# A table of surface energy and ionisation energy for films with (100) faces

The 10 films with (100) faces in the table were treated with PBE in VASP 6.6.1, and their surface energy and ionisation energy are given as calculated.

| crystal | crystal structure | film | surface energy (J/m²) | ionisation energy (eV) |
|---|---|---|---|---|
| SiGeN2O(100) | P2_1 | 9.7 Å | 1.61 | 6.7 |
| InHO2(100) | Pmn2_1 | 8.3 Å | 1.14 | 6.3 |
| MgZnO2(100) | Pmn2_1 | 9.9 Å | 1.11 | 5.8 |
| Si3Ge2C(100) | I-4m2 | 3.6 Å | 0.75 | 4.3 |
| Sc3AlIn2N6(100) | C2/m | 20.3 Å | 0.74 | 3.8 |
| AlGa2P2N(100) | Imm2 | 3.6 Å | 0.61 | 5.2 |
| Al2Ga3Sb5(100) | I-4m2 | 6.6 Å | 0.51 | 4.7 |
| LaVO4(100) | I4_1/amd | 3.8 Å | 0.46 | 6.8 |
| Na3Ag2Cl5(100) | C2/m | 11.5 Å | 0.38 | 6.8 |
| RbCuTe(100) | P4/nmm | 4.7 Å | 0.13 | 2.3 |

The 4 crystals that contain oxygen have a mean ionisation energy of 6.4 eV, the others one of 4.5 eV. The surface energy and the ionisation energy show no clear relation in this table.